# Crystals of space group Pm: density and mean nearest-neighbour distance

For 14 crystals of space group Pm, the density and mean nearest-neighbour distance were calculated with PET-OMat-S using UPET 0.3.1, and the results are collected in the table below. The mean atomic mass listed in the table is not a result of the calculations but follows directly from the chemical formula.

```
crystal,density (g/cm³),mean nearest-neighbour distance (Å),mean atomic mass (u)
ZrHf3Ti2N6,10.0,2.199,67.21
Co2NiPtGe4,9.6,2.392,82.77
PtRu3Si3Ge,9.5,2.445,81.90
Zn3Pd3GeSn,9.1,2.707,88.34
CuAg4AuSn4,8.8,2.813,116.68
Co3Mo3Si2Sn2,8.1,2.372,75.82
CoNi2IrSi4,7.8,2.318,60.11
SiGe3Sn4,5.1,2.595,90.10
Zn4TeSe2S,5.0,2.447,72.39
Al2GaInSb4,4.7,2.714,90.69
Mg3Zn2Cd3Se8,4.5,2.559,73.29
AlGaIn2As2P2,4.5,2.466,67.27
AlGaAsP,3.8,2.409,50.65
Si3Ge3P8,3.0,2.283,39.28
```

A tendency can be observed for the mean nearest-neighbour distance to be larger in crystals whose mean atomic mass is higher, though not without exceptions. Co2NiPtGe4 departs from this tendency: its mean atomic mass is higher than that of AlGaIn2As2P2 (82.77 u against 67.27 u), yet its mean nearest-neighbour distance is smaller (2.392 Å against 2.466 Å). Among these crystals, the mean nearest-neighbour distance is largest for CuAg4AuSn4 (2.813 Å) and smallest for ZrHf3Ti2N6 (2.199 Å). Whether each of these crystals can actually be prepared is not determined by calculations of this type, and several exist only on paper.